### A table of crystals that contain tin with effective electron mass and effective hole mass

Here are 12 crystals that contain tin. We calculated their effective electron mass and effective hole mass with PBEsol, using VASP.

| crystal | electron mass (mₑ) | hole mass (mₑ) |
|---|---|---|
| Cs4Sn3PbI12 (Im-3m) | 0.1 | 0.039 |
| Cd2Ag4GeSnS8 (Pm) | 0.1 | 0.230 |
| Tl2SnPbIBr5 (Pmmm) | 0.1 | 0.060 |
| Cs2SnPbBr6 (P4/m) | 0.2 | 0.132 |
| BaCa2Sn3O9 (P4/mmm) | 0.2 | 1.429 |
| HfSiSn2O8 (Immm) | 0.3 | 1.608 |
| ZrHfSn2O6 (P4mm) | 0.3 | 0.502 |
| TiSnC2 (P-4m2) | 0.4 | 0.620 |
| Li2BeSnS4 (I-4) | 0.4 | 0.641 |
| HfSnPb3O7 (I4mm) | 0.5 | 0.792 |
| SnSiO4 (P6_3) | 0.6 | 2.961 |
| ZrTiSn2O6 (R3m) | 1.3 | 0.680 |

For the effective hole mass, the two ends are SnSiO4 at 2.961 mₑ and Cs4Sn3PbI12 at 0.039 mₑ. Now compare the effective electron mass with the effective hole mass. A larger effective electron mass mostly comes with a larger effective hole mass. The trend isn't perfect. Compare TiSnC2 with BaCa2Sn3O9. Effective electron mass: 0.4 mₑ and 0.2 mₑ. Effective hole mass: 0.620 mₑ and 1.429 mₑ. So TiSnC2 has the larger effective electron mass, but its effective hole mass is smaller.